Density of states near the Fermi level and volume per atom across crystals that contain tin

Each row is one of 15 crystals that contain tin, with its density of states near the Fermi level and volume per atom as calculated with r2SCAN in VASP.

| crystal | structure | DOS within 0.2 eV of the Fermi level (states/eV per atom) | volume per atom (Å³) |
|---|---|---|---|
| Ni3Sn | I4/mmm | 0.9 | 12.61 |
| NiCu2Ag3Sn2 | R3m | 0.3 | 16.28 |
| In4Ni5Sn | Cm | 0.6 | 16.55 |
| CuPd2Sn | P-6m2 | 0.4 | 18.01 |
| Sc2Al2Sn | P4/mbm | 0.4 | 20.67 |
| LuPtSn | P-62m | 0.3 | 20.86 |
| Si7Sn | P3m1 | 0.1 | 21.72 |
| GeSn | Amm2 | 0.4 | 23.19 |
| Si3Sn4C | Pmm2 | 0.2 | 24.07 |
| Si4GeSn3 | P3m1 | 0.0 | 25.68 |
| InSn | P3m1 | 0.5 | 26.96 |
| CdSn4Te3S2 | I4mm | 0.1 | 29.04 |
| Sn7C | Cm | 0.2 | 29.68 |
| HgSn2Te2Se | I4/mmm | 0.2 | 29.78 |
| Si3Sn6Pb | Cm | 0.0 | 30.63 |

- Of all the crystals here, Si3Sn6Pb gives the largest volume per atom, 30.63 Å³, and Ni3Sn the smallest volume per atom, 12.61 Å³.
- On the whole, density of states near the Fermi level and volume per atom pull in opposite directions, in the sense that crystals whose density of states near the Fermi level is higher mostly have a smaller volume per atom.
- One exception is InSn against NiCu2Ag3Sn2: InSn has the higher density of states near the Fermi level (0.5 states/eV per atom against 0.3 states/eV per atom), yet its volume per atom is larger, 26.96 Å³ against 16.28 Å³.
- Next, HgSn2Te2Se and Si4GeSn3 give us one more exception. Even though HgSn2Te2Se has the higher density of states near the Fermi level (0.2 states/eV per atom, compared with 0.0 states/eV per atom for Si4GeSn3), the volume per atom of HgSn2Te2Se is larger, at 29.78 Å³ against 25.68 Å³.
- Here's one grouping: 3 crystals that contain nickel, with a mean volume per atom of 15.15 Å³, and the others, with a mean of 25.02 Å³.